The minimum direct gaps in this table rest on calculations with LDA in GPAW 26.7.0 and cover 8 crystals of space group R-3. The crystal structures come from an earlier relaxation with a different method, r2SCAN+D3(BJ). The formula of each crystal fixes its mean atomic mass, so this column is not a calculated result.

| crystal | minimum direct gap (eV) | mean atomic mass (u) |
|---|---|---|
| MgGeO3 | 4.2 | 28.99 |
| CdPSe3 | 1.3 | 76.06 |
| AgBiP2Se6 | 1.2 | 85.26 |
| Zr2HfSe6 | 1.0 | 92.75 |
| PI3 | 2.1 | 102.92 |
| AsI3 | 2.1 | 113.91 |
| SbI3 | 2.0 | 125.62 |
| BiI3 | 2.3 | 147.42 |

The table reveals no clear link between the minimum direct gap and the mean atomic mass. The minimum direct gap neither rises nor falls all the way along PI3 2.1 eV, AsI3 2.1 eV, SbI3 2.0 eV, BiI3 2.3 eV, where a single element descends its group.